Values of bulk modulus, formation energy and longitudinal speed of sound were computed with SevenNet-0 in SevenNet for 9 crystals of space group Pmmm. They are listed below. Values of the mean atomic mass follow from the composition and were not obtained from the calculations.

```
crystal   bulk modulus (GPa)  formation energy (eV/atom)  mean atomic mass (u)  longitudinal speed of sound (km/s)
CdPb3S4                54.45                      -0.519                 107.8                                 3.5
FeCoPd2               116.95                       0.032                  81.9                                 4.1
InCuAgRh              125.39                      -0.093                  97.3                                 4.1
Fe2PdPt               131.94                      -0.167                 103.3                                 4.1
FeCoNi2               142.24                      -0.012                  58.0                                 4.9
FeCoPdIr              156.01                       0.043                 103.4                                 4.2
FeCoPtRh              165.37                      -0.123                 103.2                                 4.5
FeCoPt2               217.97                      -0.108                 126.2                                 4.4
ZrVN2                 307.40                      -1.236                  42.5                                 7.9
```

There is a tendency for the longitudinal speed of sound to be higher in crystals whose bulk modulus is higher. This does not hold for FeCoPt2 and FeCoNi2: FeCoPt2 has the higher bulk modulus of the two, 217.97 GPa compared with 142.24 GPa, while its longitudinal speed of sound of 4.4 km/s is lower than the 4.9 km/s of FeCoNi2. The longitudinal speed of sound does not change monotonically along FeCoNi2 4.9 km/s, FeCoPd2 4.1 km/s, FeCoPt2 4.4 km/s, although only one element is replaced by the members of its group. Of all crystals in the table, ZrVN2 has the highest longitudinal speed of sound, at 7.9 km/s. CdPb3S4 has the lowest, at 3.5 km/s.

It should be kept in mind that these calculations do not establish whether each crystal can be made, and some are known only on paper.